Crystals that contain iron: net spin moment per atom and degree of spin polarisation near the Fermi level

We report calculated net spin moment per atom and degree of spin polarisation near the Fermi level for 12 crystals that contain iron. Calculations used vdW-DF-cx in SIESTA. Input structures were relaxed with PBEsol in a separate step. Mean atomic masses are derived from the formulae and do not result from the calculations.

| crystal | structure | mean atomic mass (u) | net moment per atom (μB) | degree of spin polarisation (%) |
|---|---|---|---|---|
| FePt | CsCl type | 125 | 1.698 | 82.6 |
| Fe2NiPt2 | I4mm | 112 | 1.349 | 33.8 |
| Fe2Ni3PdPt2 | Pmm2 | 98 | 1.165 | 56.7 |
| Fe2NiPt | R-3m | 91 | 1.594 | 60.4 |
| Fe2TeSe | Pmmn | 80 | 0.902 | 36.4 |
| Al2FeIr | Heusler | 76 | 0.053 | 25.5 |
| Fe2NiRu2 | I4mm | 75 | 0.947 | 17.8 |
| MnFeCo2Ni4 | Pmm2 | 58 | 1.337 | 6.0 |
| MnFeCoNi | Pmm2 | 57 | 0.883 | 27.7 |
| La2AlFeO6 | R-3 | 46 | 0.407 | 12.5 |
| FeB | Pnma | 33 | 0.556 | 76.3 |
| Fe2O3 | R-3c | 32 | 0.402 | 99.1 |

The net spin moment per atom of FePt, 1.698 μB, is the maximum of the set. The minimum, 0.053 μB, belongs to Al2FeIr. The data show a general trend of mean atomic mass rising with net spin moment per atom. MnFeCo2Ni4 deviates from this trend: its net spin moment per atom (1.337 μB) exceeds that of Fe2TeSe (0.902 μB), yet its mean atomic mass (58 u) is lower than that of Fe2TeSe (80 u). A further deviation occurs for MnFeCoNi and Al2FeIr. With net spin moment per atom values of 0.883 μB and 0.053 μB, MnFeCoNi has the larger net spin moment per atom, yet its mean atomic mass (57 u) is lower than that of Al2FeIr (76 u). Crystals that contain platinum (4 in total) show a mean net spin moment per atom of 1.452 μB, compared with 0.686 μB for the others.